Crystals of three elements: computed volume per atom and density

The table lists the volume per atom and density of 11 crystals of three elements, which we calculate with PBE in Quantum ESPRESSO 7.5.

| crystal | structure | volume per atom (Å³) | density (g/cm³) |
|---|---|---|---|
| TiCo4W | F-43m | 12.09 | 10.698 |
| Mn2Fe2N | Cmmm | 10.71 | 7.303 |
| Al3CoRu2 | P-3m1 | 12.97 | 7.300 |
| NbVC2 | P-6m2 | 10.34 | 6.738 |
| AlIn5N6 | P31m | 15.02 | 6.311 |
| YGaN2 | Cm | 14.34 | 5.404 |
| CdIBr | P4/nmm | 33.09 | 5.340 |
| In2SbP | Pmm2 | 31.15 | 5.095 |
| Cd5Te2S3 | R3m | 29.89 | 5.075 |
| Y4Sb2S3 | P-43m | 34.06 | 3.766 |
| SiSnSe4 | F-43m | 63.85 | 2.006 |

The density is highest for TiCo4W, at 10.698 g/cm³, and lowest for SiSnSe4, at 2.006 g/cm³. Sorting by density, we find that the volume per atom mostly falls as the density rises. A comparison of TiCo4W and NbVC2 runs against this tendency. TiCo4W has the higher density of the two (10.698 g/cm³ against 6.738 g/cm³), while its volume per atom (12.09 Å³) is larger than that of NbVC2 (10.34 Å³). Density is mean atomic mass over volume per atom. For TiCo4W the volume per atom is larger than for NbVC2, but the mean atomic mass is also larger, 77.91 u against 41.97 u. This heavier mass makes TiCo4W the denser crystal.